What we had here were 9 crystals of space group Pa-3, and for each of them we calculated the minimum optical phonon frequency and Poisson's ratio with PET-OMAD-S, using UPET 0.3.1.

| crystal | min. optical phonon at Γ (cm⁻¹) | Poisson's ratio |
|---|---|---|
| CuSe2 | 70.89 | 0.36 |
| AuSb2 | 45.46 | 0.37 |
| FeSe2 | 135.12 | 0.19 |
| SnO2 | 96.50 | 0.29 |
| FeS2 | 199.79 | 0.20 |
| FeTe2 | 94.32 | 0.21 |
| GaAs | 67.45 | 0.24 |
| NiAs2 | 95.37 | 0.31 |
| CoSe2 | 108.29 | 0.25 |

We saw minimum optical phonon frequency run against Poisson's ratio in the main, so that a higher Poisson's ratio usually went with a lower minimum optical phonon frequency. Take NiAs2 and GaAs. NiAs2 had a higher Poisson's ratio (0.31 vs. 0.24) but a higher minimum optical phonon frequency (95.37 cm⁻¹ vs. 67.45 cm⁻¹), which went against the trend. Another case like that was SnO2 versus FeTe2. The Poisson's ratio of SnO2 came out at 0.29 and that of FeTe2 at 0.21, so SnO2 was ahead there, but the minimum optical phonon frequency of SnO2 was higher at 96.50 cm⁻¹, compared with 94.32 cm⁻¹ for FeTe2. For FeS2 0.20, FeSe2 0.19, FeTe2 0.21, the Poisson's ratio neither rose nor fell at every step as the element moved down its group. When we split the table, the 3 crystals that contain iron averaged a Poisson's ratio of 0.20 and the rest one of 0.30.